Band gaps of crystals that contain nitrogen

For 9 crystals that contain nitrogen, the band gaps were calculated with r2SCAN+rVV10 using VASP, and the results are collected in the table below. The crystal structures had been relaxed with PBEsol before these calculations were carried out. The mean atomic mass needs no calculation, since it follows from the formula alone. Bear in mind that these calculations say nothing about whether every crystal here can be synthesised. Some are known only as computed structures.

```
crystal      structure  band gap (eV)  mean atomic mass (u)
Ge3Sn3N8            R3          1.098                 49.01
Zr2TiN3         P2_1/m          0.000                 45.39
Ta2N             P-31m          0.000                125.30
Sn3N4           P6_3/m          0.498                 58.88
NbMoN2            P3m1          0.000                 54.22
KCNO              Pbcm          5.237                 20.28
Al3Ga2N5           R3m          3.348                 29.04
Ti2SiGeN4O2         P1          2.839                 28.45
Zr3HfTiN5         Imm2          0.000                 57.01
```

If the crystals are compared in pairs, the one with the larger band gap usually has the lower mean atomic mass. The trend does not hold everywhere. Compare Sn3N4 and Zr2TiN3, with a band gap of 0.498 eV and 0.000 eV respectively. Although Sn3N4 has the larger band gap, its mean atomic mass of 58.88 u is higher than the 45.39 u found for Zr2TiN3.